# Calculated minimum direct gaps for a set of crystals that contain fluorine

Calculations with VASP at the G0W0@PBE level supply the minimum direct gaps of the 10 crystals that contain fluorine assembled in the table. The geometries entering these calculations stem from an earlier relaxation with PBE+D3(BJ). Mean atomic masses are included for reference and follow from the formulas rather than from any calculation. Whether all of these crystals can be made is not something calculations of this kind can settle, and some of them exist only on paper.

```
crystal,structure,minimum direct gap (eV),mean atomic mass (u)
MgF2,CdI2 type,11.028,21
HgF2,rutile,3.530,80
BiTeF,P6_3mc,1.798,119
AgAsNF,R3m,1.991,54
MoAsF,R3m,1.891,63
SiGeN2F2,Cmmm,3.508,28
BrF3,Cmc2_1,5.585,34
NaAsNF,R3m,2.982,33
CdF2,rutile,5.549,50
AsH4F,Cmc2_1,8.536,16
```

Taken together, the entries show the minimum direct gap falling as the mean atomic mass grows in most cases, so that a higher mean atomic mass mostly goes with a smaller minimum direct gap. One departure from the trend concerns HgF2 and AgAsNF. Although the mean atomic mass of HgF2 is higher, at 80 u compared with 54 u, its minimum direct gap is larger, 3.530 eV against 1.991 eV. A similar exception appears for BrF3 and SiGeN2F2. Here BrF3 shows the higher mean atomic mass (34 u versus 28 u), and yet the minimum direct gap of BrF3, 5.585 eV, is larger than the 3.508 eV obtained for SiGeN2F2.